The following table collects the lattice parameter a and formation energy for 12 crystals of space group I-42m. Every entry comes from a calculation with PET-MAD-S 1.6+D3(BJ) in UPET.

```
crystal      a (Å)  formation energy (eV/atom)
K3PS4       6.6456                       -1.12
GaInAu2S4   5.4753                       -0.45
AlCd2AgTe4  6.4223                       -0.48
CdCu2GeSe4  5.7492                       -0.40
Be2GaCuS4   5.0534                       -1.02
Cu2HgSiS4   5.4381                       -0.56
Na3PS4      6.1049                       -1.06
Cu2ZnSnSe4  5.6523                       -0.46
Ag3PS4      5.6375                       -0.30
AgAu2PSe4   5.9500                        0.03
Li3PS4      5.4820                       -1.16
GaInAg2S4   5.4532                       -0.64
```

Reading down the lattice parameter a column, K3PS4 has the largest value at 6.6456 Å, and Be2GaCuS4 has the smallest at 5.0534 Å. Comparing lattice parameter a with formation energy, we find no clear relation between the two in this table. The mean lattice parameter a is 5.3273 Å for the 3 crystals that contain gallium and 5.8980 Å for those that do not. Now follow one element down its group in the periodic table: Li3PS4 5.4820 Å, Na3PS4 6.1049 Å, K3PS4 6.6456 Å. The lattice parameter a rises at each step.